We calculated the maximum shift of a host atom, outward shift of the neighbours and defect formation energy of 11 point defects in crystals that contain carbon with PBEsol, using GPAW. The results are collected in the table.

| crystal | crystal structure | defect | max. shift of a host atom (Å) | mean outward shift of neighbours (Å) | defect formation energy (eV) |
|---|---|---|---|---|---|
| VAlC2 | R3m | V vacancy, cell of 27 atoms | 0.72 | 0.35 | 8.130 |
| WSiC2 | P3m1 | Si-on-C antisite (next to 3 Si and 1 W), cell of 32 atoms | 0.69 | 0.30 | 1.896 |
| Si8Ge7C | C2 | Si vacancy (site 4 of 4), cell of 31 atoms | 0.58 | 0.30 | 2.339 |
| Al4C3 | R-3m | C-on-Al antisite (4-fold site), −1.5% biaxial strain in the (0001) plane, cell of 28 atoms | 0.54 | 0.01 | 5.226 |
| Ca3Zr3Sn2C2 | P-4m2 | Zr vacancy (site 1 of 2), cell of 29 atoms | 0.39 | 0.30 | 1.631 |
| Si4SnC5 | R3m | Si vacancy (site 2 of 4), cell of 39 atoms | 0.29 | 0.25 | 7.082 |
| Si5PbC6 | Pm | Si-on-C antisite (site 3 of 6), cell of 24 atoms | 0.27 | 0.22 | 3.688 |
| NbWC2 | P-6m2 | Nb vacancy, cell of 31 atoms | 0.14 | 0.01 | 4.419 |
| HfTa4C5 | C2/m | Ta vacancy (site 2 of 2), cell of 29 atoms | 0.11 | 0.07 | 5.090 |
| Si3GeC2 | C222 | Ge-on-Si antisite (next to 3 C and 1 Ge), cell of 24 atoms | 0.08 | 0.07 | 0.750 |
| Hf2InC | P6_3/mmc | In vacancy, cell of 31 atoms | 0.03 | 0.00 | 3.026 |

Crystals with a larger maximum shift of a host atom mostly have a larger outward shift of the neighbours as well. The tendency does not hold for the C-on-Al antisite in Al4C3 and the Si-on-C antisite in Si5PbC6. With 0.54 Å against 0.27 Å, the C-on-Al antisite in Al4C3 has the larger maximum shift of a host atom, but with 0.01 Å against 0.22 Å, its outward shift of the neighbours is smaller. The maximum shift of a host atom ranges from 0.03 Å for the In vacancy in Hf2InC to 0.72 Å for the V vacancy in VAlC2. We treat the defects as neutral, and the energies given are for exchange of atoms with the pure elements.